### Calculated values of electronic permittivity, birefringence, mean nearest-neighbour distance and band gap across crystals of space group P4/mmm that contain bromine

For 6 crystals of space group P4/mmm that contain bromine, the table reports the electronic permittivity, birefringence, mean nearest-neighbour distance and band gap. All entries come from PBEsol calculations that we run in Quantum ESPRESSO.

| crystal | electronic relative permittivity | birefringence, extraordinary less ordinary index | mean nearest-neighbour distance (Å) | band gap (eV) |
|---|---|---|---|---|
| CsRbIBr | 2.738 | -0.0082 | 3.60 | 3.838 |
| Cs2BrCl | 3.085 | 0.0028 | 3.60 | 4.707 |
| K2HBr | 2.713 | -0.0043 | 3.13 | 3.154 |
| Na2BrCl | 2.747 | -0.0030 | 2.89 | 4.449 |
| NaLiBr2 | 3.187 | 0.0000 | 2.85 | 4.359 |
| Li2BrCl | 3.307 | -0.0083 | 2.62 | 5.540 |

The mean nearest-neighbour distance and the electronic permittivity run in opposite directions: where the mean nearest-neighbour distance is larger, the electronic permittivity is usually lower. One exception is Cs2BrCl: its mean nearest-neighbour distance is larger than that of K2HBr (3.60 Å against 3.13 Å), yet its electronic permittivity is higher (3.085 against 2.713).